## Notes on crystals of space group Cmmm: formation energy and mean nearest-neighbour distance

The table below covers 8 crystals of space group Cmmm. Its columns give the formation energy and mean nearest-neighbour distance. None of these values was measured. They come from PBE calculations in VASP.

```json
[
  {"crystal": "Na2PrTe2F", "formation energy (eV/atom)": -1.6837, "mean nearest-neighbour distance (Å)": 2.820},
  {"crystal": "Ru3WO8", "formation energy (eV/atom)": -1.3246, "mean nearest-neighbour distance (Å)": 1.947},
  {"crystal": "TiTa5C6", "formation energy (eV/atom)": -0.7144, "mean nearest-neighbour distance (Å)": 2.209},
  {"crystal": "TaFeS4", "formation energy (eV/atom)": -0.5600, "mean nearest-neighbour distance (Å)": 2.308},
  {"crystal": "ZrMo3N4", "formation energy (eV/atom)": -0.4974, "mean nearest-neighbour distance (Å)": 2.163},
  {"crystal": "SrPd4Pt", "formation energy (eV/atom)": -0.4169, "mean nearest-neighbour distance (Å)": 2.780},
  {"crystal": "V3Mn", "formation energy (eV/atom)": -0.1060, "mean nearest-neighbour distance (Å)": 2.462},
  {"crystal": "Ga7InN8", "formation energy (eV/atom)": 0.0787, "mean nearest-neighbour distance (Å)": 2.104}
]
```

In this table, the formation energy and the mean nearest-neighbour distance show no clear relation. The formation energy spans a range from -1.6837 eV/atom for Na2PrTe2F to 0.0787 eV/atom for Ga7InN8.